### Elastic constant C44, elastic constant C33 and mean nearest-neighbour distance for a set of crystals that contain silver

Here are the elastic constant C44, elastic constant C33 and mean nearest-neighbour distance I calculated for 11 crystals that contain silver, using MACE-MPA-0 as implemented in MACE 0.3.16.

\begin{tabular}{lrrrr}
\hline
crystal & structure & C44 (GPa) & C33 (GPa) & mean nearest-neighbour distance (Å) \\
\hline
AlGa3Ag4O8 & P-3m1 & 28.2 & 425.2 & 2.037 \\
GaInAg2O4 & P-6m2 & 17.9 & 333.6 & 2.113 \\
LiAgBi2O6 & R3 & 31.8 & 114.6 & 2.145 \\
ErCoAgB2 & I-4m2 & 3.9 & 225.8 & 2.172 \\
Y2AgO4 & I4/mmm & 8.7 & 228.5 & 2.193 \\
Co2AgW & P4/mmm & 116.7 & 271.3 & 2.614 \\
Cu3Ag3Sn2 & R-3m & 7.2 & 124.7 & 2.694 \\
CoAg5Pd3Sn3 & P3m1 & 12.3 & 138.0 & 2.768 \\
GdAg3Si2 & P6/mmm & 34.2 & 140.3 & 2.773 \\
NbAg & P4/mmm & 77.5 & 185.1 & 2.793 \\
Mg2Cd2AgAu & P-6m2 & 8.8 & 96.5 & 2.843 \\
\hline
\end{tabular}

Co2AgW comes out with the highest elastic constant C44 in the table (116.7 GPa), and ErCoAgB2 with the lowest elastic constant C44 (3.9 GPa). In this set of crystals, knowing the elastic constant C33 tells you little about the elastic constant C44.